The table lists the volume per atom and Fermi velocity of 10 crystals that contain aluminium, calculated with r2SCAN+SOC in the unnamed plane-wave code.

```
crystal,structure,volume per atom (Å³),mean Fermi velocity (×10⁵ m/s)
AlCu3,Fm-3m,12.083,12.211
AlWN2,P3m1,11.063,2.371
ThAl,Cmcm,26.770,3.493
Ti2AlC,R-3m,13.927,4.527
SrAlGe,P-6m2,25.468,6.175
Ti2AlAg,P3m1,16.780,2.858
Ti2AlMo,P4/mmm,16.043,3.771
TaAlCu2,P4/mmm,13.741,6.372
TaAl2Ru,I-4m2,15.095,4.656
Hf2AlC,R-3m,16.480,5.940
```

In the table, AlWN2 has the smallest volume per atom, 11.063 Å³, and ThAl the largest, 26.770 Å³. No systematic dependence of the volume per atom on the Fermi velocity is apparent.